The table below lists the outward shift of the neighbours, defect formation energy and maximum shift of a host atom of 6 point defects in crystals that contain germanium. All values were calculated with MACE-MPA-0+D3(BJ) in MACE 0.3.16.

```
crystal    crystal structure                                                      defect  mean outward shift of neighbours (Å)  defect formation energy (eV)  max. shift of a host atom (Å)
HfGeO4                  Cmmm                         Ge-on-Hf antisite, cell of 24 atoms                                 −0.10                          5.76                            0.1
Co4Si3Ge                  R3  Co vacancy (next to 6 Co, 2 Ge and 5 Si), cell of 31 atoms                                 −0.04                          1.53                            0.1
SiGe3O8                   P2                   O vacancy (site 3 of 4), cell of 23 atoms                                  0.02                          4.79                            0.3
Ge2SiN4                   Cc                         Ge-on-Si antisite, cell of 28 atoms                                  0.09                          2.31                            0.1
GeSn3O8                 P2/m                         Sn-on-Ge antisite, cell of 48 atoms                                  0.12                         −0.44                            0.1
ZrHfGe2O8                I-4           Hf-on-Ge antisite (site 2 of 2), cell of 24 atoms                                  0.18                         −4.92                            0.2
```

The Hf-on-Ge antisite in ZrHfGe2O8 has the largest outward shift of the neighbours in the table (0.18 Å), and the Ge-on-Hf antisite in HfGeO4 the smallest (−0.10 Å). The outward shift of the neighbours and the defect formation energy tend to move in opposite directions here: a larger outward shift of the neighbours usually comes with a lower defect formation energy. The O vacancy in SiGe3O8 and the Co vacancy in Co4Si3Ge go against this trend. The O vacancy in SiGe3O8 has the larger outward shift of the neighbours of the two (0.02 Å against −0.04 Å), yet its defect formation energy (4.79 eV) is higher than that of the Co vacancy in Co4Si3Ge (1.53 eV). The defect energies given here are for neutral defects, with atoms exchanged with the pure elements.